**Point defects in crystals that contain tellurium: distance to the site's neighbours and change in volume per atom**

The table below gives calculated distance to the site's neighbours and change in volume per atom for 8 point defects in crystals that contain tellurium, obtained with SevenNet-l3i5+D3(BJ) as implemented in SevenNet.

```
crystal     crystal structure                                           defect  mean distance to neighbours (Å)  change in volume (%)
RbCuTe                 P4/nmm  12.5% Zn, +1% biaxial strain in the (001) plane                             2.75                  0.97
Sb2Te2Se                  R3m                       Ti-doped, cell of 35 atoms                             2.71                 -1.03
Hf2TeSeS2                  Pm                       Nb-doped, cell of 24 atoms                             2.65                 -2.00
BiSb3Te5Se                R3m                        P-doped, cell of 30 atoms                             2.66                 -2.22
WMoTeS3                  P3m1                       Sb-doped, cell of 24 atoms                             2.82                  0.36
CdTe                 wurtzite                                         12.5% Ge                             2.59                 -1.74
Ga4Te2SeS                P3m1                       Si-doped, cell of 32 atoms                             2.52                 -1.04
ZnTe              zinc blende                                         12.5% Cd                             2.78                  2.64
```

Sb-doped WMoTeS3 has the largest distance to the site's neighbours of all entries, at 2.82 Å. At the other end is Si-doped Ga4Te2SeS, with 2.52 Å. On the whole, distance to the site's neighbours and change in volume per atom rise together: where the distance to the site's neighbours is larger, the change in volume per atom tends to be larger as well.

The trend does not hold for P-doped BiSb3Te5Se and Si-doped Ga4Te2SeS. Although P-doped BiSb3Te5Se has the larger distance to the site's neighbours of the two (2.66 Å versus 2.52 Å), its change in volume per atom of -2.22 % is smaller than that of Si-doped Ga4Te2SeS (-1.04 %). The mean distance to the site's neighbours is 2.63 Å for the 4 crystals that contain selenium and 2.73 Å for those that do not.